# Worked example with point defects in crystals that contain oxygen and their maximum gap near the Fermi level and maximum atomic spin moment

In this example we computed the maximum gap near the Fermi level and maximum atomic spin moment of 9 point defects in crystals that contain oxygen. Every calculation used optB88-vdW and was run in SIESTA. We did not relax the structures in this step. They had already been relaxed with r2SCAN.

```
crystal    crystal structure                        defect  max. gap near the Fermi level (eV)  max. spin moment of an atom (μB)
ZrTiPb2O6               Pmm2                       16.7% F                               2.349                               0.8
SrAu2O4               I4_1/a  Au vacancy, cell of 27 atoms                               1.101                               0.6
Na2MoO4               spinel    Ta-doped, cell of 28 atoms                               4.125                               0.2
K3TaO8                 I-42m    Hf-doped, cell of 48 atoms                               3.107                               0.1
La2O3                  P-3m1                      5.56% Si                               1.031                               1.2
V2O5                    Pmmn    Ru-doped, cell of 28 atoms                               0.780                               0.5
Ta2O5                   Cmmm                      8.33% Mo                               1.454                               0.8
La3SO3                   R-3    Sb-doped, cell of 28 atoms                               0.507                               0.1
Ba2LaRuO6                R-3     F-doped, cell of 30 atoms                               1.052                               1.8
```

Among the crystals, 3 contain lanthanum. Their mean maximum atomic spin moment was 1.0 μB, while the others had a mean maximum atomic spin moment of 0.5 μB. Sorting the crystals by maximum atomic spin moment did not put the maximum gap near the Fermi level in any clear order.